I used CP2K with LDA to calculate the effective hole mass and minimum direct gap of the 9 crystals of three elements in this table. Before these calculations, each structure was relaxed with rVV10. The mean atomic mass comes straight from the formula. It is not an output of the calculations.

```
crystal	hole mass (mₑ)	minimum direct gap (eV)	mean atomic mass (u)
H3CCl (P2_1/c)	2.870	5.133	10.10
B6PN5 (R32)	0.452	1.806	13.82
AlBN2 (Amm2)	1.867	2.761	16.45
B6AsN5 (R32)	0.429	1.552	17.48
B6SbN5 (R32)	0.330	0.856	21.39
GeSn3O4 (P4mm)	1.785	1.508	61.59
GePbO2 (P4/nmm)	1.783	1.474	77.96
SnPb5O6 (Pm)	1.540	1.466	104.23
Pb2SeS (Amm2)	0.233	0.779	131.36
```

Which crystal has the largest minimum direct gap? It is H3CCl, at 5.133 eV. The smallest belongs to Pb2SeS, at 0.779 eV. Now compare minimum direct gap and mean atomic mass. Crystals with a larger minimum direct gap mostly have a lower mean atomic mass. This is a tendency, not a strict rule. Not every pair follows the trend. For GePbO2 the minimum direct gap is 1.474 eV and the mean atomic mass is 77.96 u. For B6SbN5 they are 0.856 eV and 21.39 u. So GePbO2 has the larger minimum direct gap, but its mean atomic mass is higher.